**Computed elastic constant C13, elastic constant C11 and elastic constant C12 for crystals that contain copper**

For 11 crystals that contain copper, we calculated the elastic constant C13, elastic constant C11 and elastic constant C12 with PET-MAD-S 1.6 in UPET 0.3.1, and the results are collected in the table below.

```
crystal      structure  C13 (GPa)  C11 (GPa)  C12 (GPa)
Cs2CuBiI6       P4/mmm      12.69      40.43         11
Li2CuN            P3m1      28.31     129.24         29
LuCuHgAs2         P3m1      45.57     114.78         42
CdCuS2            P3m1      47.45      90.76         54
Al3Cu3N2F6       P-4m2      74.17     156.70         87
Cu3AuPd2Sn6         R3      59.14     110.97         90
Cu2AgSb           P3m1      61.80     116.66         93
Cu2PtO4         I4_1/a      65.02     246.82        100
CsZrCuN2         P-4m2      27.22     164.57        101
Cu2PdO4         I4_1/a      74.30     255.50        103
NbCu            P4/nmm     111.21     170.98        181
```

There is a clear tendency for the elastic constant C12 to be higher in crystals whose elastic constant C13 is higher. Exceptions do occur. Al3Cu3N2F6 has a higher elastic constant C13 than CsZrCuN2 (74.17 GPa against 27.22 GPa), yet its elastic constant C12 is lower (87 GPa against 101 GPa). The elastic constant C13 ranges from 12.69 GPa for Cs2CuBiI6 to 111.21 GPa for NbCu.